# Results for crystals that contain indium: density and volume per atom

For 7 crystals that contain indium, the density and volume per atom were calculated with rev-vdW-DF2 in VASP. The results follow. The mean atomic mass follows directly from each formula and is not a calculated quantity.

| crystal | structure | density (g/cm³) | mean atomic mass (u) | volume per atom (Å³) |
|---|---|---|---|---|
| InB7N8 | Imm2 | 3.071 | 19 | 10.2 |
| GaInS3 | Cmc2_1 | 4.138 | 56 | 22.5 |
| InBi3S6 | R-3m | 6.166 | 93 | 25.2 |
| In2Hg3S6 | P3m1 | 6.091 | 93 | 25.4 |
| In4Se3S | P3m1 | 5.172 | 91 | 29.2 |
| In2TeSe | P-3m1 | 5.474 | 109 | 33.1 |
| GaIn3Te4 | P3m1 | 5.534 | 116 | 34.7 |

The mean atomic mass and the volume per atom broadly increase together across the table. InBi3S6 and In4Se3S depart from this. InBi3S6 has the higher mean atomic mass (93 u against 91 u), yet its volume per atom is smaller (25.2 Å³ against 29.2 Å³). GaIn3Te4 shows the largest volume per atom of the set, 34.7 Å³, and InB7N8 the smallest, 10.2 Å³.